The 8 films that contain aluminium in the table were treated with PBE in VASP, and their density of states near the Fermi level, mean nearest-neighbour distance and work function are given as calculated.

| crystal | crystal structure | film | DOS within 0.2 eV of the Fermi level (states/eV per atom) | mean nearest-neighbour distance (Å) | work function (eV) |
|---|---|---|---|---|---|
| AlBAs2(110) | C2/m | 7.0 Å | 0.197 | 2.0695 | 4.7 |
| AlPt(001) | – | 10 Å, Al at the surface | 0.297 | 2.5589 | 4.5 |
| AlCo(110) | CsCl type | 16.2 Å | 0.489 | 2.4425 | 4.9 |
| AlNiCu(110) | half-Heusler | 9.9 Å | 0.491 | 2.3764 | 4.3 |
| BeAlGaNi3(010) | – | 12 Å, Ga at the surface | 0.521 | 2.3576 | 4.6 |
| Al2Mo(010) | Cmmm | 6.1 Å | 0.871 | 2.6653 | 4.3 |
| AlCoAg(11-20) | P3m1 | 4.2 Å | 0.873 | 2.4796 | 4.2 |
| TiAl3Ni2(10-10) | P-3m1 | 7.2 Å | 0.886 | 2.4569 | 4.2 |

Ordered by work function, the crystals fall roughly into the reverse order of density of states near the Fermi level. AlCo(110) is an exception: its work function is larger than that of AlBAs2(110) (4.9 eV against 4.7 eV), yet its density of states near the Fermi level is higher (0.489 states/eV per atom against 0.197 states/eV per atom). The lowest density of states near the Fermi level, 0.197 states/eV per atom, belongs to AlBAs2(110), and the highest, 0.886 states/eV per atom, to TiAl3Ni2(10-10).